## Results for point defects in crystals that contain nitrogen: change in volume per atom and maximum atomic spin moment

This table holds change in volume per atom and maximum atomic spin moment of 10 point defects in crystals that contain nitrogen, each computed with r2SCAN using VASP 6.6.1.

| crystal | crystal structure | defect | change in volume (%) | max. spin moment of an atom (μB) |
|---|---|---|---|---|
| ZrN | rock salt | 6.25% V | -1.5 | 0.0 |
| YSc2GaN4 | Pmmm | Si-doped, cell of 32 atoms | 5.5 | 0.1 |
| AlBN2 | P-4m2 | Pb-doped, cell of 32 atoms | 4.9 | 0.2 |
| YScInN3 | I4mm | Si-doped, cell of 30 atoms | 6.4 | 0.2 |
| Si5GeN8 | Pm | In-doped, cell of 28 atoms | 4.9 | 0.2 |
| Ge2SnN4 | P2_1/m | Al-doped, cell of 28 atoms | 0.3 | 0.3 |
| AlN | zinc blende | Ge-doped, cell of 32 atoms | 5.7 | 0.3 |
| Mg3BN3 | P6_3/mmc | Ge-doped, cell of 42 atoms | 4.3 | 0.3 |
| InN | zinc blende | Ag-doped, cell of 32 atoms | 0.2 | 0.4 |
| Si3N4 | P6_3/m | 6.25% C | 1.5 | 0.4 |

Knowing the maximum atomic spin moment of a crystal here says little about its change in volume per atom. The change in volume per atom is largest for Si-doped YScInN3 and smallest for ZrN with 6.25% V, at 6.4 % and -1.5 %.